### Calculated density, Poisson's ratio, longitudinal speed of sound and transverse speed of sound for crystals that contain nitrogen

Each row is one of 10 crystals that contain nitrogen, with its calculated density, Poisson's ratio, longitudinal speed of sound and transverse speed of sound. The method was PBE, and the program was VASP 6.6.1.

| crystal | structure | density (g/cm³) | Poisson's ratio | longitudinal speed of sound (km/s) | transverse speed of sound (km/s) |
|---|---|---|---|---|---|
| HgSiSbN | P3m1 | 6.79 | 0.325 | 3.682 | 1.875 |
| GaInN2 | R-3m | 7.74 | 0.356 | 5.727 | 2.704 |
| GaInN2 | P4/mmm | 7.60 | 0.251 | 6.391 | 3.688 |
| Hf3TiCN3 | P4mm | 11.54 | 0.223 | 6.474 | 3.865 |
| GaN | rock salt | 7.13 | 0.226 | 7.432 | 4.422 |
| ZrVN2 | P4/mmm | 6.55 | 0.248 | 8.000 | 4.632 |
| YSc2AlN4 | Cmmm | 4.70 | 0.235 | 8.691 | 5.113 |
| YSc2AlN4 | P2/m | 4.63 | 0.225 | 8.746 | 5.211 |
| B2AsN | P-4m2 | 4.74 | 0.164 | 9.380 | 5.948 |
| Si2N2O | Cmc2_1 | 2.73 | 0.212 | 9.720 | 5.875 |

Density and longitudinal speed of sound run in opposite directions, as a rule. A higher density mostly comes with a lower longitudinal speed of sound. Exceptions exist. Take Hf3TiCN3: its density, 11.54 g/cm³, is higher than that of HgSiSbN, 6.79 g/cm³. Yet its longitudinal speed of sound, 6.474 km/s, is higher than that of HgSiSbN, 3.682 km/s.